Below are calculated maximum atomic spin moment, density of states near the Fermi level and work function for 7 films with (100) faces. The calculations used revPBE and ran in SIESTA 5.4.2. These calculations start from structures that were already relaxed with PBEsol.

| crystal | crystal structure | film | max. spin moment of an atom (μB) | DOS within 0.2 eV of the Fermi level (states/eV per atom) | work function (eV) |
|---|---|---|---|---|---|
| NiCu(100) | C2/m | 16.2 Å | 0.366 | 1.091 | 4.86 |
| CrNi3(100) | I4/mmm | 5.2 Å | 3.194 | 1.471 | 4.18 |
| FeCoNi(100) | I4mm | 4.9 Å | 2.904 | 1.178 | 3.85 |
| Fe4Ni(100) | C2/m | 17.2 Å | 2.935 | 0.936 | 3.62 |
| ZrTiCoSi2(100) | I-4m2 | 5.6 Å | 0.820 | 0.781 | 3.52 |
| TiNbO4(100) | I-4m2 | 5.9 Å | 0.179 | 0.329 | 3.20 |
| SrFe2O3(100) | Cmmm | 3.8 Å | 3.531 | 0.525 | 2.78 |

Crystals with a larger work function mostly have a higher density of states near the Fermi level as well. The rule is not strict, though. The tendency does not hold for NiCu(100) and CrNi3(100). With 4.86 eV against 4.18 eV, NiCu(100) has the larger work function, but with 1.091 states/eV per atom against 1.471 states/eV per atom, its density of states near the Fermi level is lower.